The table lists the shear modulus and elastic constant C11 of 13 crystals that contain oxygen, calculated with MACE-MPA-0 in MACE.

| crystal | structure | shear modulus (GPa) | C11 (GPa) |
|---|---|---|---|
| Cd4SiSnO8 | I-4 | 15.3 | 84 |
| Ba2LiReO6 | Fm-3m | 36.9 | 107 |
| YbGdAl2O6 | P-3m1 | 55.3 | 176 |
| ZnO | rock salt | 67.0 | 242 |
| SrHfO3 | P4/mbm | 97.6 | 251 |
| ZnCdGe2O6 | R3 | 42.8 | 278 |
| Sc2Al3In3O12 | R3 | 82.2 | 317 |
| SrNbAl2O6 | P4/mmm | 123.8 | 337 |
| CaHfO3 | cubic perovskite | 87.8 | 350 |
| MoSO6 | P4/mmm | 124.3 | 363 |
| AlGa3O6 | R3 | 100.4 | 381 |
| HfNb2O6 | P-3m1 | 78.7 | 391 |
| HfO2 | fluorite | 111.1 | 582 |

MoSO6 has the highest shear modulus in the table, 124.3 GPa, and Cd4SiSnO8 has the lowest, 15.3 GPa. The elastic constant C11 and the shear modulus tend to rise together: a higher elastic constant C11 usually goes with a higher shear modulus. The tendency does not hold for HfNb2O6 and SrNbAl2O6. Although the elastic constant C11 of HfNb2O6 is higher (391 GPa against 337 GPa), its shear modulus is lower (78.7 GPa against 123.8 GPa).